Computed linear thermal expansion coefficient at 300 K and formation energy for crystals of space group Fm-3m

Below are PBEsol values of linear thermal expansion coefficient at 300 K and formation energy for 6 crystals of space group Fm-3m, all calculated with VASP 6.6.1.

| crystal | linear thermal expansion at 300 K (×10⁻⁶/K) | formation energy (eV/atom) |
|---|---|---|
| K2MgZnF6 | 17.4 | -2.9406 |
| Sr6BiSbN2 | 13.3 | -0.9758 |
| Ba2TiNbO6 | 8.2 | -3.1202 |
| Sc6In2CN | 8.1 | -0.9922 |
| Ta3V | 7.2 | 0.0528 |
| TaNbIr6 | 5.8 | -0.6638 |

Ba2TiNbO6 sits at the bottom of the formation energy range with -3.1202 eV/atom, and Ta3V at the top with 0.0528 eV/atom. Across the table, a higher formation energy generally occurs with a smaller linear thermal expansion coefficient at 300 K.

Compared with Ba2TiNbO6, K2MgZnF6 has a higher formation energy (-2.9406 eV/atom versus -3.1202 eV/atom) and yet a larger linear thermal expansion coefficient at 300 K (17.4 ×10⁻⁶/K versus 8.2 ×10⁻⁶/K). Sr6BiSbN2 and Sc6In2CN nearly match in formation energy (-0.9758 eV/atom, -0.9922 eV/atom) but not in linear thermal expansion coefficient at 300 K (13.3 ×10⁻⁶/K, 8.1 ×10⁻⁶/K).